Point defects in crystals that contain silicon: distance to the site's neighbours and change in volume per atom

This section looks at 16 point defects in crystals that contain silicon. For each of them, the distance to the site's neighbours and change in volume per atom were calculated with MACE-MPA-0, using MACE.

<table>
<tr><th>crystal</th><th>crystal structure</th><th>defect</th><th>mean distance to neighbours (Å)</th><th>change in volume (%)</th></tr>
<tr><td>ZrTiSi4</td><td>Amm2</td><td>11.1% Sc</td><td>2.7805</td><td>-0.22</td></tr>
<tr><td>Si3SnC4</td><td>P3m1</td><td>Ga-doped, −1.5% biaxial strain in the (0001) plane, cell of 32 atoms</td><td>2.0295</td><td>-1.22</td></tr>
<tr><td>SiSnC2</td><td>P3m1</td><td>Al-doped, cell of 36 atoms</td><td>2.0857</td><td>0.49</td></tr>
<tr><td>Mo3Si</td><td>Pm-3n</td><td>8.33% W</td><td>2.8626</td><td>0.01</td></tr>
<tr><td>SiGeO4</td><td>Pmn2_1</td><td>6.25% N</td><td>1.8152</td><td>0.57</td></tr>
<tr><td>Si4GeC3</td><td>Pm</td><td>16.7% B</td><td>1.9629</td><td>0.97</td></tr>
<tr><td>Ni3PdSi4</td><td>Pm</td><td>12.5% In</td><td>2.6516</td><td>4.58</td></tr>
<tr><td>SiO2</td><td>I-42d</td><td>12.5% Bi</td><td>2.1340</td><td>5.96</td></tr>
<tr><td>Si5GeN8</td><td>I-4</td><td>Ga-doped, cell of 28 atoms</td><td>1.9342</td><td>1.59</td></tr>
<tr><td>Si4GeSn</td><td>P3m1</td><td>As-doped, cell of 24 atoms</td><td>2.5048</td><td>0.40</td></tr>
<tr><td>SiGe3</td><td>R3m</td><td>P-doped, cell of 28 atoms</td><td>2.4154</td><td>-0.66</td></tr>
<tr><td>SiC</td><td>P6_3mc</td><td>4.17% As</td><td>2.2241</td><td>3.36</td></tr>
<tr><td>Si3GeC4</td><td>P3m1</td><td>8.33% In</td><td>2.1274</td><td>2.85</td></tr>
<tr><td>Si4Sn3</td><td>R3m</td><td>5.56% Al</td><td>2.4824</td><td>-0.79</td></tr>
<tr><td>LaCu2Si2</td><td>I4/mmm</td><td>Co-doped, cell of 25 atoms</td><td>2.3489</td><td>-0.77</td></tr>
<tr><td>SiGeSn4N8</td><td>Pm</td><td>25% Al</td><td>1.8886</td><td>-7.96</td></tr>
</table>

Looking at the change in volume per atom, the two ends of the range are SiO2 with 12.5% Bi with 5.96 % and SiGeSn4N8 with 25% Al with -7.96 %. The distance to the site's neighbours and the change in volume per atom do not seem to be related in any clear way for these crystals.